For 9 crystals that contain hafnium we calculated the Poisson's ratio, Young's modulus and bulk modulus with r2SCAN, using VASP. The results are collected in the table below.

```
crystal  structure  Poisson's ratio  Young's modulus (GPa)  bulk modulus (GPa)
HfB2        P6/mmm             0.13                 574.52               261.9
ZrHfSi4        P-1             0.20                 238.79               133.5
HfSi2         Cmcm             0.21                 238.92               137.0
Hf3CrN4      Pm-3m             0.23                 439.04               269.8
HfSe       WC type             0.25                 210.31               139.1
HfTiBr6      Fm-3m             0.25                  50.60                34.2
ZrHf3O8      I-42m             0.35                 181.29               201.7
Hf2Co       I4/mcm             0.38                  99.68               143.8
HfCu     CsCl type             0.43                  55.56               139.1
```

In most rows, a higher Poisson's ratio is paired with a lower Young's modulus. Treat this as a tendency, not a rule. When Hf3CrN4 and ZrHfSi4 are compared, the tendency is reversed: Hf3CrN4 has the higher Poisson's ratio, 0.23 against 0.20, yet its Young's modulus is higher, 439.04 GPa against 238.79 GPa. The highest Young's modulus in the table belongs to HfB2, and the lowest Young's modulus belongs to HfTiBr6.